This section reports effective electron mass, density and effective hole mass of 7 crystals that contain lead, computed with LDA in ABINIT.

| crystal | electron mass (mₑ) | density (g/cm³) | hole mass (mₑ) |
|---|---|---|---|
| Si2SnPbO8 (Cmmm) | 0.245 | 7.01 | 1.427 |
| SrMo2PbO8 (I-4) | 1.679 | 6.12 | 1.768 |
| CaMo2PbO8 (I-4) | 2.080 | 5.97 | 1.684 |
| PbTe (rock salt) | 0.117 | 8.56 | 0.088 |
| HfPbO3 (cubic perovskite) | 0.262 | 10.73 | 0.443 |
| Ta2PbO6 (P-31m) | 0.852 | 8.87 | 0.660 |
| PbIF (P4/nmm) | 0.338 | 7.90 | 0.666 |

The density and the effective hole mass broadly move in opposite directions: a higher density usually comes with a smaller effective hole mass. SrMo2PbO8 and CaMo2PbO8 do not follow this tendency. SrMo2PbO8 has the higher density (6.12 g/cm³ against 5.97 g/cm³), but its effective hole mass (1.768 mₑ) is larger than that of CaMo2PbO8 (1.684 mₑ). The highest density in the table belongs to HfPbO3 (10.73 g/cm³), the lowest to CaMo2PbO8 (5.97 g/cm³).